## Minimum optical phonon frequency, volume per atom, maximum zone-centre phonon frequency without LO shift and minimum direct gap of crystals of three elements

For 17 crystals of three elements, the minimum optical phonon frequency, volume per atom, maximum zone-centre phonon frequency without LO shift and minimum direct gap were calculated with LDA using SIESTA 5.4.2, and the results are collected in the table below.

```
crystal	structure	min. optical phonon at Γ (cm⁻¹)	volume per atom (Å³)	max. phonon at Γ, no LO shift (cm⁻¹)	minimum direct gap (eV)
GeBi2Te4	R-3m	35.0	31.2	152.86	0.420
CrMoS4	P-6m2	43.5	15.9	506.62	0.741
ScGaSb2	P3m1	23.4	31.1	236.86	0.778
GePN3	Amm2	-108.7	11.8	1101.57	0.828
CdPbS2	R-3m	75.6	22.1	260.46	1.076
ZnPbS2	Pmmn	-149.7	20.4	289.25	1.086
CdSnO3	R-3	114.2	12.7	612.36	1.113
PtSnS4	C2/m	97.2	19.7	338.83	1.126
Mg3AsP	Pmm2	105.4	22.6	373.96	1.188
LiInO2	P4/nmm	62.2	11.2	723.59	1.254
ZnPbTe2	P-4m2	27.9	35.9	168.03	1.318
WMo3S8	Imm2	36.0	16.9	474.09	1.515
LiAlS2	P3m1	78.2	19.0	567.29	1.540
ZrCoSb	half-Heusler	216.6	17.9	245.38	1.796
CdSiO3	R-3	127.3	10.1	787.67	2.859
BaNa2S2	P-3m1	113.5	25.6	229.12	3.046
LiTaO3	R-3	120.8	10.7	797.75	4.431
```

On balance, a larger minimum direct gap goes with a higher minimum optical phonon frequency in this set. One departure from the trend involves ZnPbTe2 and CdPbS2. The minimum direct gap is 1.318 eV for ZnPbTe2 and 1.076 eV for CdPbS2, whereas the minimum optical phonon frequency is 27.9 cm⁻¹ and 75.6 cm⁻¹ respectively, so the minimum optical phonon frequency of ZnPbTe2 is lower despite its larger minimum direct gap. In the same way, although the minimum direct gap of WMo3S8 (1.515 eV) is larger than that of CdSnO3 (1.113 eV), the minimum optical phonon frequency of WMo3S8 (36.0 cm⁻¹) is lower than that of CdSnO3 (114.2 cm⁻¹). Among the crystals that contain oxygen, 4 in all, the mean minimum direct gap comes to 2.414 eV, whereas the other entries give a mean of 1.266 eV. With LDA, calculated volumes are generally slightly too small, and densities correspondingly slightly too high. By convention, imaginary phonon frequencies are reported here as negative numbers. Their presence indicates that the structure is unstable in the form considered.